Computed mean nearest-neighbour distance and electron affinity of films that contain titanium

The following 8 films that contain titanium were calculated with r2SCAN in VASP, and the table reports their mean nearest-neighbour distance and electron affinity.

```json
[
  {"crystal": "TiSiC2(11-20)", "crystal structure": "P3m1", "film": "9.7 Å", "mean nearest-neighbour distance (Å)": 1.8802, "electron affinity (eV)": 3.163},
  {"crystal": "HfTiO4(001)", "crystal structure": "C2/m", "film": "13.1 Å", "mean nearest-neighbour distance (Å)": 1.8980, "electron affinity (eV)": 3.391},
  {"crystal": "TiSbO3(11-20)", "crystal structure": "R3m", "film": "5.6 Å", "mean nearest-neighbour distance (Å)": 1.9090, "electron affinity (eV)": 3.424},
  {"crystal": "CaTiO3(001)", "crystal structure": "Pnma", "film": "8.0 Å", "mean nearest-neighbour distance (Å)": 1.9691, "electron affinity (eV)": 3.720},
  {"crystal": "TiRuTe(110)", "crystal structure": "half-Heusler", "film": "4.3 Å", "mean nearest-neighbour distance (Å)": 2.3809, "electron affinity (eV)": 3.810},
  {"crystal": "TiRhAs(110)", "crystal structure": "half-Heusler", "film": "10.3 Å", "mean nearest-neighbour distance (Å)": 2.4701, "electron affinity (eV)": 4.037},
  {"crystal": "TiCoBi(110)", "crystal structure": "half-Heusler", "film": "6.3 Å", "mean nearest-neighbour distance (Å)": 2.4844, "electron affinity (eV)": 4.067},
  {"crystal": "TiTaAl2C4(010)", "crystal structure": "C2/m", "film": "6.2 Å", "mean nearest-neighbour distance (Å)": 2.0533, "electron affinity (eV)": 4.833}
]
```

The electron affinities and mean nearest-neighbour distances broadly follow each other: where the electron affinity is larger, the mean nearest-neighbour distance is mostly larger too. One departure concerns TiTaAl2C4(010) and TiRhAs(110). The electron affinity is 4.833 eV for TiTaAl2C4(010) and 4.037 eV for TiRhAs(110), while the mean nearest-neighbour distance is 2.0533 Å and 2.4701 Å respectively, so the mean nearest-neighbour distance of TiTaAl2C4(010) is smaller despite the larger electron affinity. The mean nearest-neighbour distance is largest for TiCoBi(110) and smallest for TiSiC2(11-20), with values of 2.4844 Å and 1.8802 Å respectively.